The table lists the substitution energy and change in volume per atom of 16 indium-doped crystals, calculated with PBE+D3(BJ) in VASP 6.6.1.

| crystal | crystal structure | defect | substitution energy (eV) | change in volume (%) |
|---|---|---|---|---|
| MoS2 | P6_3/mmc | In-doped, cell of 24 atoms | 5.576 | 3.336 |
| Mo2SeS3 | C2/m | In-doped, cell of 24 atoms | 5.241 | 3.194 |
| WMoS4 | R3m | In-doped, cell of 24 atoms | 5.546 | 3.063 |
| MoSe2 | P6_3/mmc | In-doped, cell of 24 atoms | 4.553 | 2.896 |
| TaNbSe3S | P3m1 | In-doped, cell of 24 atoms | 3.158 | 2.709 |
| NbWTe2Se2 | P-6m2 | In-doped, cell of 24 atoms | 2.547 | 2.230 |
| ZnSnTe2 | R3m | In-doped, cell of 28 atoms | 0.456 | 1.349 |
| MgAl2Se2S2 | R-3m | In-doped, −2.4% biaxial strain in the (0001) plane, cell of 28 atoms | 2.929 | 0.756 |
| TaSe2 | CdI2 type | In-doped, −3% biaxial strain in the (0001) plane, cell of 27 atoms | 3.122 | 0.374 |
| Hf3ReS8 | P-6m2 | In-doped, cell of 36 atoms | 3.945 | -0.278 |
| WSnSe4 | P-6m2 | In-doped, cell of 24 atoms | -0.178 | -0.431 |
| TiNbSn2S8 | P3m1 | In-doped, cell of 36 atoms | 0.653 | -0.529 |
| TiSn2Se6 | P-3m1 | In-doped, cell of 36 atoms | 0.347 | -0.595 |
| CdPbTe2 | R3m | In-doped, cell of 28 atoms | 0.090 | -0.827 |
| SnO | P4/nmm | In-doped, cell of 32 atoms | 0.437 | -1.080 |
| ZrSnSeS3 | P3m1 | In-doped, cell of 24 atoms | 0.650 | -1.617 |

In-doped MoS2 has the largest change in volume per atom in the table (3.336 %), and In-doped ZrSnSeS3 the smallest change in volume per atom (-1.617 %). For the majority of entries, a higher substitution energy is accompanied by a larger change in volume per atom.

The tendency does not hold for In-doped ZrSnSeS3 relative to In-doped WSnSe4: with 0.650 eV against -0.178 eV, In-doped ZrSnSeS3 has the higher substitution energy, but its change in volume per atom of -1.617 % is smaller than that of In-doped WSnSe4, -0.431 %. Although the substitution energy of In-doped TaNbSe3S (3.158 eV) is close to that of In-doped TaSe2 (3.122 eV), the change in volume per atom is 2.709 % for In-doped TaNbSe3S and 0.374 % for In-doped TaSe2.

Defect energies are for neutral defects, with atoms exchanged against the pure elements.